Here are the minimum optical phonon frequency, heat capacity at 300 K and Grüneisen parameter for 9 crystals that contain copper. All values were calculated with PBEsol, using Quantum ESPRESSO.

| crystal | structure | min. optical phonon at Γ (cm⁻¹) | isobaric heat capacity at 300 K (J/(K·mol of atoms)) | Grüneisen parameter at 300 K |
|---|---|---|---|---|
| Al2CuAg | P2/m | 104.4 | 24 | 2.275 |
| CuBr | wurtzite | 33.0 | 24 | 0.897 |
| Cu3AsSe4 | P-43m | 60.9 | 24 | 0.880 |
| AlCu3 | Fm-3m | 165.1 | 24 | 2.427 |
| HfAlCu2 | Heusler | 142.2 | 24 | 1.783 |
| CuS2 | Pnnm | 84.5 | 23 | 1.540 |
| Ba2CuIO2 | R-3m | 43.2 | 23 | 1.090 |
| LiAlCu2 | Heusler | 138.9 | 23 | 1.752 |
| NbCu3S4 | P-43m | 90.4 | 23 | 0.867 |

The lowest minimum optical phonon frequency belongs to CuBr, at 33.0 cm⁻¹. The highest belongs to AlCu3, at 165.1 cm⁻¹. As a rule, a larger Grüneisen parameter goes with a higher minimum optical phonon frequency in this table, with some exceptions. This does not hold for Ba2CuIO2 and NbCu3S4. Although Ba2CuIO2 has a larger Grüneisen parameter, 1.090 against 0.867, its minimum optical phonon frequency of 43.2 cm⁻¹ is lower than the 90.4 cm⁻¹ of NbCu3S4. The 4 crystals that contain aluminium have a mean minimum optical phonon frequency of 137.7 cm⁻¹, the others one of 62.4 cm⁻¹.